# Crystals that contain niobium: formation energy, density, density of states near the Fermi level and volume per atom

We start from a table of 13 crystals that contain niobium. The columns give the formation energy, density, density of states near the Fermi level and volume per atom, which were obtained from optB86b-vdW calculations run in VASP 6.6.1.

```
crystal	formation energy (eV/atom)	density (g/cm³)	DOS within 0.2 eV of the Fermi level (states/eV per atom)	volume per atom (Å³)
ZrNbO4 (R-3m)	-3.0952	6.4	1.03	10.65
Nb5Mo3 (P4/mmm)	-0.0991	9.2	0.81	16.98
Hf5NbC3 (P31m)	-0.6663	11.9	0.81	15.78
ZrNbO4 (P-4m2)	-3.1222	6.3	0.65	10.88
HfNbGe2 (P4/mmm)	-0.3518	9.1	0.63	18.97
NbWTe4 (P-6m2)	-0.2346	8.4	0.59	26.01
NbN (P6_3/mmc)	-1.0813	8.1	0.57	10.98
NbGa2 (P6/mmm)	-0.1287	8.1	0.52	15.93
NbPt2 (I4/mmm)	-0.6919	16.5	0.49	16.24
Nb2W3 (R-3m)	-0.0556	14.8	0.47	16.59
NbWSe4 (P-6m2)	-0.6898	7.7	0.47	21.30
NbWS4 (P-6m2)	-1.0732	6.0	0.43	18.66
NbVN2 (P-6m2)	-1.2793	7.4	0.30	9.59
```

Now compare density with formation energy. On the whole, the crystals with a higher density are also the ones whose formation energy is higher. Compare NbPt2 and NbGa2. NbPt2 has the higher density, 16.5 g/cm³ against 8.1 g/cm³. But its formation energy, -0.6919 eV/atom, is lower than the -0.1287 eV/atom of NbGa2.